For 9 crystals of two elements I calculated the Debye temperature, longitudinal speed of sound and maximum zone-centre phonon frequency without LO shift with rVV10, using the unnamed code. The results are in the table below.

| crystal | structure | elastic Debye temperature (K) | longitudinal speed of sound (km/s) | max. phonon at Γ, no LO shift (cm⁻¹) |
|---|---|---|---|---|
| BN | wurtzite | 1880.38 | 15.9 | 1111.4 |
| ZrN | rock salt | 646.60 | 7.8 | 465.5 |
| ThN | rock salt | 350.55 | 5.0 | 346.3 |
| ThC | rock salt | 325.72 | 4.7 | 167.1 |
| Sc2Se3 | Pnma | 315.52 | 4.9 | 257.7 |
| PdS2 | Pbca | 271.20 | 4.1 | 436.9 |
| MgAu | CsCl type | 216.74 | 3.5 | 184.7 |
| MnAu | CsCl type | 209.52 | 3.5 | 162.1 |
| PdSe2 | Pbca | 185.88 | 3.9 | 202.2 |

- Of all entries, BN has the highest Debye temperature, at 1880.38 K, and PdSe2 has the lowest, at 185.88 K.
- As a rule, the higher the Debye temperature, the higher the longitudinal speed of sound, although the trend is not strict.
- MgAu does not fit the trend. Compared with PdSe2, its Debye temperature is higher (216.74 K against 185.88 K), while its longitudinal speed of sound is lower (3.5 km/s against 3.9 km/s).